Calculated birefringence, refractive index and Debye temperature for crystals that contain tin

The following table covers 14 crystals that contain tin and gives their birefringence, refractive index and Debye temperature as calculated with PBE in VASP 6.6.1.

```
crystal             structure  birefringence, extraordinary less ordinary index  long-wavelength refractive index  elastic Debye temperature (K)
Rb2SnBr6                Fm-3m                                              0.00                             1.807                          110.0
KAgSnF6                 F-43m                                              0.00                             1.521                          187.5
CsKSnH6O6                  R3                                              0.03                             1.657                          196.8
SnCO4                     I-4                                              0.01                             1.857                          288.2
Hf3SnO8                 P-43m                                              0.00                             2.260                          308.5
TiSnPb2O6               Fm-3m                                              0.00                             2.665                          313.2
HfSnO3       cubic perovskite                                              0.00                             2.719                          438.1
Zr2SnPbO6              P4/mmm                                              0.00                             2.687                          447.2
Ba2ZrSnO6              P4/mmm                                              0.01                             2.182                          499.9
Ba4TiSn3O12             Im-3m                                              0.00                             2.262                          505.0
Zr2SiSnO8               I-4m2                                              0.12                             2.131                          509.4
Sr2TiSnO6              P4/mmm                                              0.05                             2.237                          581.9
Si5GeSnC5                  R3                                              0.04                             3.065                          766.2
SnC7                    P-43m                                              0.00                             2.744                         1004.5
```

SnC7 has the highest Debye temperature in the table, at 1004.5 K, and Rb2SnBr6 the lowest, at 110.0 K. The refractive index and the Debye temperature mostly increase together across the table. One exception is TiSnPb2O6 compared with Zr2SiSnO8. Its refractive index is higher (2.665 against 2.131), while its Debye temperature is lower (313.2 K against 509.4 K).